**Calculated surface energy and mean nearest-neighbour distance of films that contain gallium**

Here we look at 9 films that contain gallium. For each of them the table gives the surface energy and mean nearest-neighbour distance, calculated with PBEsol in GPAW.

| crystal | crystal structure | film | surface energy (J/m²) | mean nearest-neighbour distance (Å) |
|---|---|---|---|---|
| Ga2InTl3C3(10-10) | P-62m | 5.3 Å | 1.127 | 2.2555 |
| SrAlGa(11-20) | P-6m2 | 10.9 Å | 1.090 | 2.8293 |
| BaGa2As2(010) | P2_1/c | 14.8 Å | 0.833 | 2.5983 |
| NaGa4(100) | I4/mmm | 4.2 Å | 0.663 | 2.6669 |
| Ga3InAs4(010) | Cm | 10.2 Å | 0.540 | 2.4690 |
| GaSb(10-10) | wurtzite | 14.9 Å | 0.474 | 2.6236 |
| AgGaS2(110) | I-42d | 6.0 Å | 0.447 | 2.2989 |
| Ga2Te3(11-20) | R-3m | 8.1 Å | 0.266 | 2.6210 |
| GaInS2(100) | Pmn2_1 | 3.8 Å | 0.229 | 2.4135 |

The surface energy of Ga2InTl3C3(10-10), 1.127 J/m², is the highest in the table, while that of GaInS2(100), 0.229 J/m², is the lowest. The surface energy and the mean nearest-neighbour distance seem to vary independently of each other in this table.